Calculations with vdW-DF-C09, performed in SIESTA, provide the minimum direct gap, electron affinity and mean nearest-neighbour distance of the 6 films that contain oxygen gathered in the following table.

| crystal | crystal structure | film | minimum direct gap (eV) | electron affinity (eV) | mean nearest-neighbour distance (Å) |
|---|---|---|---|---|---|
| Lu2O3(0001) | P-3m1 | 11.4 Å | 3.704 | 2.911 | 2.2232 |
| LaTaO4(010) | P2/c | 5.7 Å | 4.235 | 2.488 | 1.9710 |
| NaClO3(001) | P2_1/m | 12.4 Å | 4.625 | 2.001 | 1.7256 |
| LaCuSeO(100) | P4/nmm | 4.0 Å | 1.451 | 3.022 | 2.3708 |
| MgZnO2(110) | P4/mmm | 4.3 Å | 2.711 | 3.186 | 2.1172 |
| LaYO3(010) | P2_1/m | 5.6 Å | 3.027 | 0.874 | 2.2100 |

- The mean nearest-neighbour distance and the minimum direct gap broadly move in opposite directions: where the mean nearest-neighbour distance is larger, the minimum direct gap is usually smaller.
- An example of an exception is provided by Lu2O3(0001) and MgZnO2(110). The mean nearest-neighbour distance is larger for Lu2O3(0001) (2.2232 Å) than for MgZnO2(110) (2.1172 Å), but the minimum direct gap is larger for Lu2O3(0001), at 3.704 eV against 2.711 eV.
- The mean nearest-neighbour distance ranges from 1.7256 Å for NaClO3(001) to 2.3708 Å for LaCuSeO(100).